For 10 crystals of space group P3m1, the table gives the density and volume per atom as rev-vdW-DF2 calculations in VASP yield them. We derive the mean atomic mass from the formula rather than from the calculations.

```
crystal      density (g/cm³)  volume per atom (Å³)  mean atomic mass (u)
BiSbTe3                 7.03                 33.69                 142.7
AuPb2SbTe5              8.16                 31.01                 152.3
Ga2GeSb2Te7             6.37                 29.31                 112.4
ReSnTe3Se               7.82                 27.14                 127.8
TiMo3Te5Se3             7.05                 23.75                 100.9
TiSn2Se4S2              5.17                 23.74                  73.9
PtWSe4                  8.89                 21.64                 115.8
Zr2MoSnS8               4.26                 21.21                  54.5
Al2Ge2Se2S3             4.14                 20.21                  50.4
Ga2InB3P6               3.91                 16.72                  39.4
```

Crystals with a larger volume per atom tend to have a higher mean atomic mass as well. Compare TiMo3Te5Se3 with PtWSe4: the volume per atom of TiMo3Te5Se3, 23.75 Å³, exceeds that of PtWSe4, 21.64 Å³, yet the mean atomic mass of TiMo3Te5Se3, 100.9 u, is lower than the 115.8 u of PtWSe4.